**How sheets that contain germanium compare in electron affinity, band gap and ionisation energy**

For 6 sheets that contain germanium, the electron affinity, band gap and ionisation energy were calculated with LDA in SIESTA, and the table gathers the results. These calculations start from structures that had already been relaxed with r2SCAN+rVV10.

| crystal | form | electron affinity (eV) | band gap (eV) | ionisation energy (eV) |
|---|---|---|---|---|
| Sc2Ge2Se5 | 2 layers | 5.2 | 0.9 | 6.1 |
| GeSnS3 | 2 layers | 4.0 | 1.6 | 5.6 |
| GeBiSbTe4 | 2 layers | 4.4 | 0.6 | 4.9 |
| TiGeO3 | single layer | 4.2 | 1.7 | 5.9 |
| Ge2Sb2S5 | parallel, S over a deeper S | 5.0 | 0.5 | 5.5 |
| Ge2Sb2Se5 | 2 layers | 4.9 | 0.3 | 5.3 |

In most rows, ionisation energy and band gap move together: a higher ionisation energy usually comes with a larger band gap. The rule does not hold for every pair. Sc2Ge2Se5 has a higher ionisation energy than GeSnS3 (6.1 eV against 5.6 eV), yet a smaller band gap (0.9 eV against 1.6 eV). Those that contain antimony, 3 in all, reach a mean band gap of 0.5 eV, while the remaining crystals average 1.4 eV. Of all the crystals listed, TiGeO3 has the largest band gap (1.7 eV) and Ge2Sb2Se5 the smallest band gap (0.3 eV).